### Calculated volume per atom, density and density of states near the Fermi level for crystals that contain barium

The table lists 8 crystals that contain barium with their volume per atom, density and density of states near the Fermi level. We calculated these values with LDA, using SIESTA 5.4.2.

| crystal | volume per atom (Å³) | density (g/cm³) | DOS within 0.2 eV of the Fermi level (states/eV per atom) |
|---|---|---|---|
| BaMnPb2 (I4/mmm) | 29.774 | 8.46 | 0.772 |
| BaNi2AsP (I4mm) | 17.862 | 6.70 | 0.729 |
| BaCu2AsP (I4mm) | 18.567 | 6.62 | 0.445 |
| BaPt2B2 (I4/mmm) | 16.816 | 10.84 | 0.297 |
| BaSrSi4 (P2/m) | 23.288 | 4.01 | 0.269 |
| BaIr2B2 (I4/mmm) | 16.884 | 10.69 | 0.241 |
| BaSrNb2O6 (P4/mmm) | 12.973 | 6.49 | 0.237 |
| Ba2GeSnO6 (P4/mmm) | 12.921 | 7.22 | 0.141 |

- Crystals with a larger volume per atom tend to have a higher density of states near the Fermi level. The trend is not strict.
- An exception appears for BaSrSi4 and BaNi2AsP. Their volumes per atom are 23.288 Å³ and 17.862 Å³, so the volume per atom of BaSrSi4 is larger. Their densities of states near the Fermi level are 0.269 states/eV per atom and 0.729 states/eV per atom, so the density of states near the Fermi level of BaSrSi4 is lower.
- The density of states near the Fermi level reaches its maximum of 0.772 states/eV per atom for BaMnPb2. Its minimum, 0.141 states/eV per atom, belongs to Ba2GeSnO6.